For 12 crystals of four elements, the mean nearest-neighbour distance and density come from calculations with PBE in VASP 6.6.1. The table collects them. Unlike the other columns, the mean atomic mass was not calculated. It is taken from the formula.

```
crystal	structure	mean atomic mass (u)	mean nearest-neighbour distance (Å)	density (g/cm³)
MgZn4GaOs2	R-3m	92	2.651	10.4
Nb3AlPtMo3	R3	99	2.597	10.0
MnFeCo2Ni4	P-4m2	58	2.494	8.6
NdMn6SiGe5	P-6m2	67	2.535	7.6
InAuTeS	R3m	118	2.574	6.6
Cr4AlGaC2	P-6m2	41	2.136	6.1
LaAl2BiO6	P-3m1	50	1.977	6.1
Ga5As2PN2	R3m	56	2.173	5.1
Cs4CdHgTe2	R-3m	137	3.947	4.8
Al2Ga2Sb3As	Pm	79	2.579	4.6
Ga6AsP4N	P1	53	2.221	4.5
Na2V3MnO8	R3	27	1.977	3.9
```

The mean nearest-neighbour distance and the mean atomic mass tend to rise together. A larger mean nearest-neighbour distance usually comes with a higher mean atomic mass. MgZn4GaOs2 and InAuTeS break the tendency. With 2.651 Å, MgZn4GaOs2 has a larger mean nearest-neighbour distance than InAuTeS, which has 2.574 Å. Yet the mean atomic mass of MgZn4GaOs2, 92 u, is lower than that of InAuTeS, 118 u. NdMn6SiGe5 and InAuTeS have nearly the same mean nearest-neighbour distance, 2.535 Å and 2.574 Å. Their mean atomic masses differ clearly, with 67 u against 118 u.